For 9 crystals of two elements I calculated the elastic constant C11 and Poisson's ratio with PBEsol, using the unnamed plane-wave code, and collected the results below.

| crystal | structure | C11 (GPa) | Poisson's ratio |
|---|---|---|---|
| CaCd2 | P6_3/mmc | 86 | 0.246 |
| BaPd5 | P6/mmm | 166 | 0.322 |
| SiGe | wurtzite | 166 | 0.216 |
| HfO2 | I4/m | 173 | 0.316 |
| Nb5Se4 | I4/m | 184 | 0.297 |
| FePd3 | Cu3Au type | 265 | 0.325 |
| ZnPt | P4/mmm | 336 | 0.338 |
| LiPt7 | Fm-3m | 349 | 0.333 |
| W2N | P-31m | 526 | 0.328 |

ZnPt has the highest Poisson's ratio in the table at 0.338, and SiGe the lowest at 0.216. As a rule, though with exceptions, the Poisson's ratio is higher where the elastic constant C11 is higher. This does not hold for Nb5Se4 and BaPd5, though: the elastic constant C11 of Nb5Se4 is higher (184 GPa compared with 166 GPa), yet its Poisson's ratio is lower than that of BaPd5 (0.297 compared with 0.322).